### Formation energy and minimum optical phonon frequency for a set of crystals that contain antimony

The 6 crystals that contain antimony in the table are listed with their formation energy and minimum optical phonon frequency. These were obtained from calculations with SCAN in VASP 6.6.1.

```
crystal   structure  formation energy (eV/atom)  min. optical phonon at Γ (cm⁻¹)
AlGaSbAs       P3m1                       -0.25                               72
Al4Sb3As      I-42m                       -0.29                               75
Al2SbAs       P-4m2                       -0.37                               88
Al3SbAs2       P3m1                       -0.43                               54
Al4SbAs3      P-43m                       -0.47                               92
Sr4Sb2O      I4/mmm                       -1.77                               20
```

The minimum optical phonon frequency ranges from 20 cm⁻¹ for Sr4Sb2O to 92 cm⁻¹ for Al4SbAs3. Between the minimum optical phonon frequency and the formation energy there is no clear relation in this data.